## Table of densities of states near the Fermi level for crystals that contain niobium

Using FLEUR and LDA, we obtained the densities of states near the Fermi level of 14 crystals that contain niobium, listed in the table that follows. Before the calculations reported here, each structure was relaxed with PBE. We include the mean atomic mass for reference. It is obtained from the formula, not computed.

```
crystal   structure  DOS within 0.2 eV of the Fermi level (states/eV per atom)  mean atomic mass (u)
Hf2Nb3         Fmmm                                                       1.60                127.14
TiNbCo4       F-43m                                                       1.58                 62.75
TaNb           Cmmm                                                       1.45                136.93
Nb3ZnNi        I4mm                                                       0.70                 80.56
Ta2Nb3P5       R-3m                                                       0.69                 79.55
TaNbSiC         R3m                                                       0.67                 78.49
NbRuO4         Cmmm                                                       0.67                 43.00
Nb3WSi4          Pm                                                       0.62                 71.86
NbV2Si6        C222                                                       0.52                 40.37
Nb2CN          Imm2                                                       0.52                 52.96
Nb4BPS2       P-3m1                                                       0.51                 59.69
Ti2NbN3       P-3m1                                                       0.47                 38.44
TaNb2VC4        R3m                                                       0.41                 58.22
NbSi4C5        P3m1                                                       0.34                 26.53
```

Crystals with a higher density of states near the Fermi level mostly show a higher mean atomic mass too, although not every pair need follow this. The trend does not hold for TiNbCo4 and Ta2Nb3P5. Although the density of states near the Fermi level of TiNbCo4 is higher (1.58 states/eV per atom versus 0.69 states/eV per atom), its mean atomic mass (62.75 u) is lower than that of Ta2Nb3P5 (79.55 u).